Below are formation energy, volume per atom and band gap for 10 crystals of space group Pnma. These are calculated values, obtained with r2SCAN in the unnamed plane-wave code. Mean atomic mass comes from the chemical formula, not from the calculations.

```json
[
  {"crystal": "Li3PO4", "formation energy (eV/atom)": -2.587, "mean atomic mass (u)": 14.5, "volume per atom (Å³)": 9.8, "band gap (eV)": 6.697},
  {"crystal": "CaCl2", "formation energy (eV/atom)": -2.691, "mean atomic mass (u)": 37.0, "volume per atom (Å³)": 23.2, "band gap (eV)": 5.685},
  {"crystal": "Ag3PO4", "formation energy (eV/atom)": -1.217, "mean atomic mass (u)": 52.3, "volume per atom (Å³)": 13.9, "band gap (eV)": 0.622},
  {"crystal": "YTa3O9", "formation energy (eV/atom)": -3.301, "mean atomic mass (u)": 59.7, "volume per atom (Å³)": 11.6, "band gap (eV)": 3.268},
  {"crystal": "SrHfO3", "formation energy (eV/atom)": -3.654, "mean atomic mass (u)": 62.8, "volume per atom (Å³)": 13.7, "band gap (eV)": 4.784},
  {"crystal": "Lu3NbO7", "formation energy (eV/atom)": -3.584, "mean atomic mass (u)": 66.3, "volume per atom (Å³)": 12.7, "band gap (eV)": 3.243},
  {"crystal": "PdSi", "formation energy (eV/atom)": -0.515, "mean atomic mass (u)": 67.3, "volume per atom (Å³)": 14.8, "band gap (eV)": 0.000},
  {"crystal": "ZrPtSi", "formation energy (eV/atom)": -1.241, "mean atomic mass (u)": 104.8, "volume per atom (Å³)": 16.4, "band gap (eV)": 0.000},
  {"crystal": "PtSi", "formation energy (eV/atom)": -0.690, "mean atomic mass (u)": 111.6, "volume per atom (Å³)": 15.1, "band gap (eV)": 0.000},
  {"crystal": "BiAsSe", "formation energy (eV/atom)": -0.179, "mean atomic mass (u)": 121.0, "volume per atom (Å³)": 27.5, "band gap (eV)": 0.000}
]
```

The mean atomic mass and the band gap tend to move in opposite directions in this table. Compare SrHfO3 with Ag3PO4. The mean atomic mass is 62.8 u for SrHfO3 and 52.3 u for Ag3PO4. The band gap is 4.784 eV for SrHfO3 and 0.622 eV for Ag3PO4, so SrHfO3 has the larger band gap despite its higher mean atomic mass. The mean band gap is 0.000 eV for crystals that contain silicon, of which there are 3. For the rest it is 3.471 eV.